This memo covers 7 crystals that contain selenium. For each, Poisson's ratio, volume per atom and elastic constant C44 were calculated with PET-OMAD-S, using UPET 0.3.1.

| crystal | Poisson's ratio | volume per atom (Å³) | C44 (GPa) |
|---|---|---|---|
| Mg4TeSe3 (P-43m) | 0.3812 | 27.8 | 16 |
| MgCdHgSe3 (P3m1) | 0.3769 | 27.7 | 11 |
| Mg6Te2SeS3 (P31m) | 0.3737 | 26.3 | 10 |
| Zn2CdHg3Se3S3 (P31m) | 0.3589 | 24.7 | 15 |
| Sc2CdSe4 (I-4) | 0.3436 | 28.8 | 10 |
| BeCdSeS (R3m) | 0.3169 | 20.6 | 23 |
| LiW6Se8 (R-3) | 0.3000 | 19.9 | 40 |

The trend is negative. Crystals whose elastic constant C44 is higher usually show a smaller volume per atom. The trend fails for Mg4TeSe3 and Mg6Te2SeS3. Of the two, Mg4TeSe3 has the higher elastic constant C44, at 16 GPa against 10 GPa. Yet its volume per atom of 27.8 Å³ is larger than the 26.3 Å³ of Mg6Te2SeS3. Mean volume per atom: 27.3 Å³ for the 3 crystals that contain magnesium, 23.5 Å³ for the rest.